For 8 crystals of space group R-3, the elastic constant C11, density, elastic constant C44 and elastic constant C13 given here were calculated with PET-MAD-S 1.6, using UPET.

| crystal | C11 (GPa) | density (g/cm³) | C44 (GPa) | C13 (GPa) |
|---|---|---|---|---|
| LiBiCl6 | 26.2 | 3.51 | 11 | 10.3 |
| TiZnCl6 | 54.5 | 3.09 | 21 | 22.1 |
| GaInS3 | 141.2 | 4.63 | 19 | 53.6 |
| MgSiO3 | 450.2 | 3.81 | 107 | 70.0 |
| MgGeO3 | 373.6 | 4.96 | 89 | 80.1 |
| MgSnO3 | 307.0 | 5.62 | 80 | 80.8 |
| Li2SbPO6 | 366.0 | 5.00 | 155 | 136.6 |
| Cu2WSnO6 | 337.6 | 7.97 | 95 | 146.3 |

- In general, the elastic constant C44 tends to be higher where the elastic constant C11 is higher, though not in every case.
- Not every pair follows the pattern. For GaInS3 and TiZnCl6, the elastic constants C11 are 141.2 GPa and 54.5 GPa, so GaInS3 has the higher elastic constant C11, yet the elastic constants C44 are 19 GPa and 21 GPa, and the elastic constant C44 of GaInS3 is the lower one.
- The elastic constant C11 is highest for MgSiO3 and lowest for LiBiCl6, with values of 450.2 GPa and 26.2 GPa.
- Averaged over the 5 crystals that contain oxygen, the elastic constant C11 is 366.9 GPa, compared with 74.0 GPa for the rest.
- The series MgSiO3 450.2 GPa, MgGeO3 373.6 GPa, MgSnO3 307.0 GPa replaces one element by the next heavier one in its group, and the elastic constant C11 decreases each time.